UPET calculations with PET-OMAD-S give the density and volume per atom listed here for 9 crystals that contain oxygen.

```
crystal,density (g/cm³),volume per atom (Å³)
Sr2NbBiO6 (P4/mmm),6.359,14.966
SiO2 (P2_12_12_1),2.234,14.885
BaZr3Pb2O9 (Amm2),7.394,14.514
ZrHfPb2O6 (P4/mmm),9.233,14.031
Ba2SrTi3O9 (P4mm),5.798,12.409
WSn3O8 (Pmmm),7.625,12.122
GeSnO4 (Cmmm),6.559,10.773
ScGa3O6 (Cm),5.501,10.568
MgZn5O6 (P-3m1),6.410,9.654
```

- The volume per atom does not follow the density in any clear way here.
- In g/cm³, density is 1.6605 times the mean atomic mass in u divided by the volume per atom in Å³.
- Sr2NbBiO6 and MgZn5O6 have nearly the same density, 6.359 g/cm³ and 6.410 g/cm³, but their volume per atom differs clearly: 14.966 Å³ against 9.654 Å³.
- The largest volume per atom belongs to Sr2NbBiO6 (14.966 Å³), the smallest to MgZn5O6 (9.654 Å³).